**Point defects in crystals that contain phosphorus: calculated change in volume per atom, density of states near the Fermi level and distance to the site's neighbours**

The table below lists the change in volume per atom, density of states near the Fermi level and distance to the site's neighbours of 17 point defects in crystals that contain phosphorus, all of which were calculated with PBEsol in VASP.

| crystal | crystal structure | defect | change in volume (%) | DOS within 0.4 eV of the Fermi level (states/eV per atom) | mean distance to neighbours (Å) |
|---|---|---|---|---|---|
| B4AsPN2 | P1 | 25% C | 1.168 | 0.08 | 1.54 |
| Ga3AsPN | Cm | 16.7% S | −0.244 | 0.08 | 2.44 |
| Al3Ga3PN5 | P3m1 | Pb-doped, cell of 36 atoms | 3.775 | 0.09 | 2.44 |
| SnPbPCl | R3m | S-doped, cell of 28 atoms | 0.529 | 0.15 | 2.91 |
| GaB5As3P3 | P3m1 | Ge-doped, cell of 36 atoms | 3.352 | 0.16 | 2.33 |
| CuSnPF | P4/mmm | 12.5% Ag | 0.797 | 0.16 | 2.35 |
| InPd5P | P4/mmm | As-doped, cell of 28 atoms | 1.070 | 0.21 | 2.46 |
| Cu3PTe4 | I-42m | Hg-doped, cell of 32 atoms | 2.527 | 0.31 | 2.81 |
| SnP | rock salt | Ge-doped, cell of 32 atoms | 0.513 | 0.34 | 2.79 |
| CdGeAsP | R3m | S-doped, cell of 28 atoms | −0.486 | 0.35 | 2.48 |
| Nb2AsP | Cm | 8.33% Hf | 0.974 | 0.40 | 2.61 |
| ScRuP | P-62m | 16.7% S | −0.115 | 0.43 | 2.49 |
| BaIr2P2 | I4/mmm | 25% As | 2.018 | 0.44 | 2.50 |
| Mg4PbAs2P2 | P4/mmm | Si-doped, cell of 36 atoms | −0.104 | 0.45 | 3.13 |
| CoP | Pnma | Cu-doped, cell of 32 atoms | 1.159 | 0.52 | 2.46 |
| Mn6Ni16P7 | Fm-3m | Cl-doped, cell of 29 atoms | 0.709 | 0.52 | 2.23 |
| Ca2Ni6P5 | I4/mmm | 20% As | 3.045 | 0.57 | 2.36 |

Averaged over the 3 crystals that contain nitrogen, the density of states near the Fermi level comes to 0.08 states/eV per atom, compared with 0.36 states/eV per atom for the others. Across this table, the density of states near the Fermi level and the distance to the site's neighbours show no clear relation to each other.